This table gathers the change in volume per atom and distance to the site's neighbours of 6 silver-doped crystals, all computed at the LDA level with CP2K.

```
crystal,crystal structure,defect,change in volume (%),mean distance to neighbours (Å)
KBi2,cubic Laves,"Ag-doped, cell of 24 atoms",-2.670,3.0967
SnPbTeS,R3m,"Ag-doped, cell of 28 atoms",-2.154,2.8790
GeSb2Te4,R3m,"Ag-doped, cell of 28 atoms",-1.447,2.8232
Mg2Ge,antifluorite,"Ag-doped, cell of 24 atoms",-0.931,2.7510
CdZnS2,P-4m2,"Ag-doped, cell of 32 atoms",-0.894,2.4476
ZnTe,wurtzite,"Ag-doped, cell of 36 atoms",0.351,2.6892
```

A larger distance to the site's neighbours usually goes along with a smaller change in volume per atom, although the pattern is not strict. The trend fails for Ag-doped ZnTe against Ag-doped CdZnS2: Ag-doped ZnTe leads in distance to the site's neighbours (2.6892 Å against 2.4476 Å), but its change in volume per atom is larger (0.351 % against −0.894 %). Among these crystals, Ag-doped KBi2 has the largest distance to the site's neighbours, at 3.0967 Å, and Ag-doped CdZnS2 the smallest, at 2.4476 Å.